Films with (010) faces, mean nearest-neighbour distance and surface energy

Computed with WC (SIESTA): mean nearest-neighbour distance and surface energy for 10 films with (010) faces.

| crystal | crystal structure | film | mean nearest-neighbour distance (Å) | surface energy (J/m²) |
|---|---|---|---|---|
| KNa2Cl3(010) | Immm | 14.8 Å | 2.85 | 0.16 |
| CsK4(010) | C2/m | 11.0 Å | 4.34 | 0.20 |
| LiAg2Br3(010) | Cmmm | 8.4 Å | 2.77 | 0.20 |
| Cu2SnTe3(010) | Imm2 | 12.9 Å | 2.58 | 0.40 |
| PbCO3(010) | Pnma | 10.3 Å | 1.55 | 0.54 |
| Cd2Ag3BiO6(010) | C2/m | 15.2 Å | 2.10 | 0.62 |
| Al3As2P(010) | Imm2 | 11.9 Å | 2.40 | 0.85 |
| CaO2(010) | C2/c | 8.9 Å | 1.77 | 1.50 |
| Ta3N5(010) | Cmcm | 10.2 Å | 1.95 | 1.65 |
| CoNiSi2(010) | Pmn2_1 | 15.4 Å | 2.27 | 2.99 |

The mean nearest-neighbour distance ranges from 1.55 Å for PbCO3(010) to 4.34 Å for CsK4(010). Crystals with a higher surface energy mostly have a smaller mean nearest-neighbour distance. Compare CoNiSi2(010) and PbCO3(010): the surface energy of CoNiSi2(010) is higher (2.99 J/m² against 0.54 J/m²), while its mean nearest-neighbour distance is larger (2.27 Å against 1.55 Å).